Table of change in volume per atom, distance to the site's neighbours and density of states near the Fermi level for molybdenum-doped crystals

For 6 molybdenum-doped crystals, the change in volume per atom, distance to the site's neighbours and density of states near the Fermi level were calculated with HSE06 using the unnamed code. The results are collected in the following table.

```
crystal	crystal structure	defect	change in volume (%)	mean distance to neighbours (Å)	DOS within 0.4 eV of the Fermi level (states/eV per atom)
Ta2Nb4C3	Cm	Mo-doped, cell of 27 atoms	-0.771	2.15	0.256
NbN	WC type	Mo-doped, cell of 36 atoms	-0.515	2.20	0.065
ZrHfN2	P-6m2	Mo-doped, cell of 36 atoms	-1.055	2.24	0.212
AlNi	CsCl type	Mo-doped, cell of 32 atoms	2.151	2.55	0.344
Ir	fcc	Mo-doped, cell of 27 atoms	0.215	2.67	0.594
Pt	fcc	Mo-doped, cell of 27 atoms	-0.087	2.73	1.067
```

Among the entries, Mo-doped Pt has the largest distance to the site's neighbours, at 2.73 Å, and Mo-doped Ta2Nb4C3 has the smallest distance to the site's neighbours, at 2.15 Å. Crystals with a larger distance to the site's neighbours tend to have a higher density of states near the Fermi level as well, although the relation is not strict. The trend does not hold for all pairs. The distance to the site's neighbours of Mo-doped NbN is larger than that of Mo-doped Ta2Nb4C3 (2.20 Å against 2.15 Å), but its density of states near the Fermi level is lower (0.065 states/eV per atom against 0.256 states/eV per atom).